### Formation energy, mean nearest-neighbour distance, refractive index and maximum zone-centre phonon frequency without LO shift of crystals that contain tungsten

The following table reports the formation energy, mean nearest-neighbour distance, refractive index and maximum zone-centre phonon frequency without LO shift of 7 crystals that contain tungsten. All values were computed at the PBE level with VASP.

```
crystal            formation energy (eV/atom)  mean nearest-neighbour distance (Å)  long-wavelength refractive index  max. phonon at Γ, no LO shift (cm⁻¹)
Sr2MgWO6 (I4/m)                       -2.7719                               2.0915                              2.08                                812.04
RbSrLaWO6 (F-43m)                     -2.6240                               2.2103                              2.14                                830.61
SrLaTlWO6 (F-43m)                     -2.4461                               2.2093                              2.32                                830.98
MgCd2WO6 (I4/m)                       -1.7966                               2.0267                              2.42                                836.45
Li2WGeO6 (R-3)                        -2.0103                               1.9276                              2.32                                861.69
MgZnW2O8 (P2)                         -2.1892                               1.8927                              2.19                                872.29
MgZn2WO6 (I4/m)                       -1.7392                               1.9774                              2.44                                959.33
```

There is a tendency for the refractive index to increase along with the formation energy: crystals with a higher formation energy mostly have a higher refractive index. One departure from the trend involves MgZnW2O8 and SrLaTlWO6: MgZnW2O8 has the higher formation energy of the two (-2.1892 eV/atom versus -2.4461 eV/atom) but the lower refractive index (2.19 versus 2.32). The mean refractive index is 2.18 for the 3 crystals that contain strontium and 2.34 for the rest of the set. Of all entries, MgZn2WO6 shows the highest refractive index, 2.44, and Sr2MgWO6 the lowest, 2.08.